Crystals of space group I4/mmm that contain bismuth: calculated density, mean nearest-neighbour distance and density of states near the Fermi level

This table gives density, mean nearest-neighbour distance and density of states near the Fermi level for 7 crystals of space group I4/mmm that contain bismuth. The values are not measured. They were calculated with r2SCAN+rVV10, using the unnamed code. The column with the mean atomic mass was not calculated. It is obtained from the formula of each crystal.

```
crystal	density (g/cm³)	mean nearest-neighbour distance (Å)	DOS within 0.2 eV of the Fermi level (states/eV per atom)	mean atomic mass (u)
CdBi2	10.4	3.30	0.5	176.8
ZnBi2	10.0	3.01	0.4	161.1
PdBi2	11.8	2.96	0.4	174.8
Pb4Bi2O	10.4	2.76	0.2	180.4
Ni4Sn2BiSb	9.2	2.59	0.6	100.4
Cd4Bi2O	9.0	2.50	0.3	126.2
Sr2Ti2Bi2OF2	6.9	2.43	0.4	82.5
```

Of all crystals in the table, CdBi2 has the largest mean nearest-neighbour distance and Sr2Ti2Bi2OF2 the smallest. When the crystals are compared by density, those with a higher density mostly also have a larger mean nearest-neighbour distance. The tendency does not hold for PdBi2 and CdBi2. For PdBi2, the density is 11.8 g/cm³ and the mean nearest-neighbour distance is 2.96 Å. For CdBi2, they are 10.4 g/cm³ and 3.30 Å. So PdBi2 has the higher density but the smaller mean nearest-neighbour distance.